### Calculated longitudinal speed of sound, Young's modulus and lattice parameter a of crystals of the Cu3Au type

The table below lists 7 crystals of the Cu3Au type with their longitudinal speed of sound, Young's modulus and lattice parameter a, all calculated with PET-OMat-S in UPET 0.3.1.

| crystal | longitudinal speed of sound (km/s) | Young's modulus (GPa) | a (Å) |
|---|---|---|---|
| Ru3Mo | 6.346 | 357.3 | 3.8506 |
| TaIr3 | 5.254 | 493.6 | 3.9242 |
| ZrRu3 | 5.486 | 212.4 | 3.9621 |
| ZrZn3 | 4.489 | 99.4 | 4.0710 |
| ZnAu3 | 3.059 | 49.2 | 4.0960 |
| Mg3Ni | 5.585 | 69.7 | 4.1287 |
| Ac3La | 2.080 | 22.3 | 5.5593 |

As a rule of thumb for this table, the larger the lattice parameter a, the lower the Young's modulus, although the trend is not strict. For TaIr3 against Ru3Mo it works the other way: the larger lattice parameter a belongs to TaIr3 (3.9242 Å against 3.8506 Å), but the Young's modulus of TaIr3 is higher (493.6 GPa against 357.3 GPa). TaIr3 and ZrRu3 have nearly the same lattice parameter a (3.9242 Å and 3.9621 Å), but clearly different Young's moduli: 493.6 GPa for TaIr3 and 212.4 GPa for ZrRu3.